Computed maximum zone-centre phonon frequency without LO shift, formation energy, mean nearest-neighbour distance and minimum optical phonon frequency across crystals that contain fluorine

This table covers 9 crystals that contain fluorine. It shows maximum zone-centre phonon frequency without LO shift, formation energy, mean nearest-neighbour distance and minimum optical phonon frequency. Each value is a PET-MAD-S 1.6 result from UPET.

| crystal | max. phonon at Γ, no LO shift (cm⁻¹) | formation energy (eV/atom) | mean nearest-neighbour distance (Å) | min. optical phonon at Γ (cm⁻¹) |
|---|---|---|---|---|
| Cu2AsF (P-4m2) | 284.49 | -0.469 | 2.20 | -59 |
| MgZnH3F (Amm2) | 1519.08 | -0.831 | 1.84 | 84 |
| Ga4N3F3 (C2) | 779.31 | -1.290 | 1.94 | 138 |
| SnPbCl2F2 (P4mm) | 287.16 | -1.914 | 2.68 | -81 |
| Cs2CuPdF6 (Fm-3m) | 353.30 | -2.180 | 2.29 | -225 |
| NaInGeF6 (F-43m) | 599.61 | -2.624 | 1.99 | 70 |
| LiTlGeF6 (F-43m) | 580.92 | -2.669 | 1.97 | 91 |
| Rb2CdPbF6 (P4/mmm) | 434.11 | -2.686 | 2.43 | -104 |
| LaSc2F9 (Cmmm) | 624.28 | -4.233 | 2.05 | -148 |

At the top of the range is Ga4N3F3, with the highest minimum optical phonon frequency: 138 cm⁻¹. At the bottom is Cs2CuPdF6, with -225 cm⁻¹. Minimum optical phonon frequency and mean nearest-neighbour distance tend to move in opposite directions. Where the minimum optical phonon frequency is higher, the mean nearest-neighbour distance is mostly smaller. Take SnPbCl2F2 and Cs2CuPdF6. SnPbCl2F2 has the higher minimum optical phonon frequency, -81 cm⁻¹ against -225 cm⁻¹. But its mean nearest-neighbour distance is larger, 2.68 Å against 2.29 Å. A minus sign marks an imaginary phonon frequency in this table. Such a mode shows that the structure is not stable in this form. Whether each crystal can be made is a separate question. Calculations like these leave it open. Some of the crystals exist only on paper.